# Density of states near the Fermi level and surface energy for a set of films that contain hafnium

The values in the table come from PBEsol calculations in the unnamed plane-wave code and give the density of states near the Fermi level and surface energy of 10 films that contain hafnium.

| crystal | crystal structure | film | DOS within 0.2 eV of the Fermi level (states/eV per atom) | surface energy (J/m²) |
|---|---|---|---|---|
| Hf2In5(100) | P4/mbm | 15.3 Å | 0.73 | 1.35 |
| HfVN2(11-20) | P-6m2 | 5.3 Å | 0.51 | 1.53 |
| Hf4TiN5(110) | I4/mmm | 8.9 Å | 0.44 | 1.68 |
| Hf2Au(110) | I4/mmm | 9.1 Å | 1.32 | 2.12 |
| HfN(10-10) | NiAs type | 5.4 Å | 0.34 | 2.29 |
| Hf3CN2(001) | Immm | 14.5 Å | 0.33 | 2.79 |
| Hf2TaSi2(100) | P4/mbm | 6.8 Å | 0.88 | 2.86 |
| HfTi2N3(10-10) | P-3m1 | 7.9 Å | 0.50 | 2.91 |
| HfRe2(10-10) | P6_3/mmc | 13.6 Å | 0.77 | 3.08 |
| HfB2(11-20) | P6/mmm | 9.4 Å | 0.47 | 4.01 |

Across the table, the surface energy gives no clear indication of the density of states near the Fermi level. Hf2Au(110) has the highest density of states near the Fermi level in the table, 1.32 states/eV per atom, and Hf3CN2(001) has the lowest, 0.33 states/eV per atom. Averaged over the 5 crystals that contain nitrogen, the density of states near the Fermi level is 0.42 states/eV per atom, compared with 0.83 states/eV per atom for the rest.